# The maximum shift of a host atom, outward shift of the neighbours and defect formation energy of titanium vacancies

The 7 titanium vacancies in the table below were calculated with PET-MAD-S 1.6 in UPET 0.3.1, and for each we give the maximum shift of a host atom, outward shift of the neighbours and defect formation energy.

\begin{tabular}{lrrrrr}
\hline
crystal & crystal structure & defect & max. shift of a host atom (Å) & mean outward shift of neighbours (Å) & defect formation energy (eV) \\
\hline
TiC & R-3m & Ti vacancy, +3\% biaxial strain in the (111) plane, cell of 31 atoms & 0.1 & 0.072 & 6.920 \\
TiNbAlC & P-3m1 & Ti vacancy, cell of 31 atoms & 0.1 & 0.082 & 5.120 \\
TiTa3C4 & Cmmm & Ti vacancy, cell of 31 atoms & 0.1 & 0.040 & 5.419 \\
ZrTiN2 & P4/mmm & Ti vacancy, cell of 31 atoms & 0.1 & 0.131 & 2.384 \\
ZrHfTiN3 & Imm2 & Ti vacancy, cell of 29 atoms & 0.1 & 0.122 & 2.108 \\
ZrTiCN & P4/mmm & Ti vacancy, cell of 31 atoms & 0.2 & 0.178 & 4.496 \\
Ba2TiNbO6 & P4/mmm & Ti vacancy, cell of 39 atoms & 0.3 & 0.233 & 4.880 \\
\hline
\end{tabular}

The maximum shift of a host atom and the outward shift of the neighbours largely go together in this set: a larger maximum shift of a host atom usually comes with a larger outward shift of the neighbours. Of the crystals listed, 4 contain carbon. Their outward shift of the neighbours averages 0.093 Å, against 0.162 Å for the remaining ones. The energies below are for neutral defects, where atoms are exchanged with the pure elements.